This table collects 18 crystals of space group R3m together with their formation energy and mean nearest-neighbour distance. The values come from calculations with PBE+D3(BJ), run in VASP 6.6.1. One column is different from the rest: the mean atomic mass follows from the formula and is not a calculated result.

\begin{tabular}{lrrr}
\hline
crystal & formation energy (eV/atom) & mean atomic mass (u) & mean nearest-neighbour distance (Å) \\
\hline
NbMoSe2S2 & -0.9113 & 68.5 & 2.48 \\
NbPCl & -0.5784 & 53.1 & 2.50 \\
GeSnSbP & 0.2370 & 86.0 & 2.60 \\
SnSeS & -0.2030 & 76.6 & 2.71 \\
InSb3Te2Se4 & -0.2899 & 105.1 & 2.88 \\
InTlSe3 & -0.2934 & 111.2 & 2.76 \\
AlSbTe2Se & -0.3180 & 96.6 & 2.81 \\
LuAgPF & -1.5707 & 83.2 & 2.43 \\
BeGeS3 & -0.5469 & 35.6 & 2.24 \\
GaTlSeS & -0.3432 & 96.3 & 2.54 \\
AlGaTeSe2 & -0.4903 & 76.4 & 2.62 \\
LiHO & -1.5785 & 8.0 & 1.30 \\
Sb2TeSeO & -0.3936 & 93.2 & 2.69 \\
MoAsF & -0.8167 & 63.3 & 2.31 \\
Ga3SbTe6 & -0.1634 & 109.7 & 2.84 \\
RbK3Se2Br6Cl6 & -1.2071 & 58.5 & 2.70 \\
BiSbSeS2 & -0.3881 & 94.8 & 2.79 \\
CdSnSbP & 0.0044 & 96.0 & 2.59 \\
\hline
\end{tabular}

As a general tendency, the mean nearest-neighbour distance is larger where the mean atomic mass is higher. Here is one case that does not fit: the mean atomic mass is 96.3 u for GaTlSeS and 76.6 u for SnSeS, while the mean nearest-neighbour distance is 2.54 Å for GaTlSeS and 2.71 Å for SnSeS, so GaTlSeS has the smaller mean nearest-neighbour distance of the two. Here is one more case that breaks the pattern. The mean atomic mass is higher for LuAgPF (83.2 u) than for RbK3Se2Br6Cl6 (58.5 u), yet the mean nearest-neighbour distance of LuAgPF, 2.43 Å, is smaller than the 2.70 Å found for RbK3Se2Br6Cl6.